**Computed bulk modulus, mean nearest-neighbour distance, Debye temperature and shear modulus across crystals that contain hafnium**

For 10 crystals that contain hafnium, bulk modulus, mean nearest-neighbour distance, Debye temperature and shear modulus were computed with SevenNet 0.13.0 at the SevenNet-l3i5 level and are collected below.

```
crystal            bulk modulus (GPa)  mean nearest-neighbour distance (Å)  elastic Debye temperature (K)  shear modulus (GPa)
HfSiO4 (Cmmm)                   242.3                                 1.86                         639.61                  128
ScHfN2 (P4/nmm)                 231.3                                 2.22                         545.44                  125
ZrHfAlN3 (P3m1)                 262.9                                 2.15                         524.24                  104
SrCaHf2O6 (Amm2)                146.4                                 2.16                         483.10                   86
ZrHf3O8 (P2_1)                  214.2                                 2.11                         477.84                   94
HfGe2SnO8 (I-4)                 194.0                                 1.85                         447.34                   64
ZrHf2TaN4 (I-4m2)               279.3                                 2.24                         418.22                   98
HfWN2 (P-3m1)                   324.2                                 2.26                         390.59                   98
HfCoNiSi2 (I-4m2)               199.8                                 2.38                         346.58                   52
HfRuSi2 (Pmma)                  147.2                                 2.54                         335.62                   56
```

A higher shear modulus mostly goes with a higher Debye temperature, though not in every case. Compared with SrCaHf2O6, ZrHf2TaN4 has a higher shear modulus (98 GPa versus 86 GPa) and yet a lower Debye temperature (418.22 K versus 483.10 K).